### Computed band gap, volume per atom and density for crystals of space group Fmmm that contain oxygen

The table lists the band gap, volume per atom and density of 10 crystals of space group Fmmm that contain oxygen, calculated with PBE in VASP 6.6.1. The mean atomic mass was obtained from the formula of each crystal, not calculated.

| crystal | band gap (eV) | mean atomic mass (u) | volume per atom (Å³) | density (g/cm³) |
|---|---|---|---|---|
| HfSiGe2Sn4O16 | 1.1 | 45.11 | 11.3 | 6.63 |
| TaAlN2O | 0.0 | 50.39 | 12.2 | 6.84 |
| TaSbN2O | 0.4 | 69.34 | 13.3 | 8.67 |
| Na5In3O4 | 0.0 | 43.62 | 17.9 | 4.04 |
| TiSiO4 | 3.4 | 23.32 | 21.5 | 1.80 |
| SnSiO4 | 2.2 | 35.13 | 23.3 | 2.50 |
| HfSiO4 | 4.2 | 45.10 | 23.9 | 3.14 |
| ZrSiO4 | 4.1 | 30.55 | 24.2 | 2.09 |
| Cs3K3Br2O2 | 0.5 | 70.78 | 35.2 | 3.34 |
| Cs3Rb3Br2O2 | 0.3 | 84.69 | 37.8 | 3.72 |

TaSbN2O has the highest density (8.67 g/cm³) and TiSiO4 the lowest density (1.80 g/cm³). A larger band gap mostly goes with a lower density, though not in every case. TaSbN2O runs against this trend: its band gap is larger than that of Na5In3O4 (0.4 eV against 0.0 eV), yet its density is higher (8.67 g/cm³ against 4.04 g/cm³). HfSiGe2Sn4O16 and Cs3Rb3Br2O2 likewise deviate from the trend. With 1.1 eV, the band gap of HfSiGe2Sn4O16 is larger than the 0.3 eV of Cs3Rb3Br2O2, but the density of HfSiGe2Sn4O16 is higher: 6.63 g/cm³ against 3.72 g/cm³. For the 5 crystals that contain silicon, the mean density comes to 3.23 g/cm³. The other crystals average 5.32 g/cm³.